### Computed lattice parameter a, formation energy and maximum atomic spin moment of crystals of space group Im-3 that contain oxygen

This table collects calculated lattice parameter a, formation energy and maximum atomic spin moment for 10 crystals of space group Im-3 that contain oxygen. The method throughout is PBE+U, and the program is VASP 6.6.1.

```json
[
  {"crystal": "CaNi3Pt4O12", "a (Å)": 7.61, "formation energy (eV/atom)": -1.211, "max. spin moment of an atom (μB)": 1.8},
  {"crystal": "SrCo3Ir4O12", "a (Å)": 7.61, "formation energy (eV/atom)": -1.382, "max. spin moment of an atom (μB)": 2.5},
  {"crystal": "Mn4Co3HgO12", "a (Å)": 7.44, "formation energy (eV/atom)": -1.499, "max. spin moment of an atom (μB)": 3.8},
  {"crystal": "LiCr4Ni3O12", "a (Å)": 7.33, "formation energy (eV/atom)": -1.684, "max. spin moment of an atom (μB)": 2.7},
  {"crystal": "TiMn4Fe3O12", "a (Å)": 7.43, "formation energy (eV/atom)": -1.812, "max. spin moment of an atom (μB)": 3.7},
  {"crystal": "BaMn4Zn3O12", "a (Å)": 7.50, "formation energy (eV/atom)": -1.862, "max. spin moment of an atom (μB)": 3.4},
  {"crystal": "SrMn4Cr3O12", "a (Å)": 7.53, "formation energy (eV/atom)": -2.110, "max. spin moment of an atom (μB)": 3.9},
  {"crystal": "BaMn3Sn4O12", "a (Å)": 7.98, "formation energy (eV/atom)": -2.165, "max. spin moment of an atom (μB)": 4.6},
  {"crystal": "Ti4Ni3PbO12", "a (Å)": 7.54, "formation energy (eV/atom)": -2.553, "max. spin moment of an atom (μB)": 1.8},
  {"crystal": "SrTi4Fe3O12", "a (Å)": 7.58, "formation energy (eV/atom)": -2.904, "max. spin moment of an atom (μB)": 3.7}
]
```

Among these crystals the lattice parameter a is largest for BaMn3Sn4O12 and smallest for LiCr4Ni3O12, with values of 7.98 Å and 7.33 Å. The lattice parameter a does not follow the formation energy in any clear way across the crystals listed.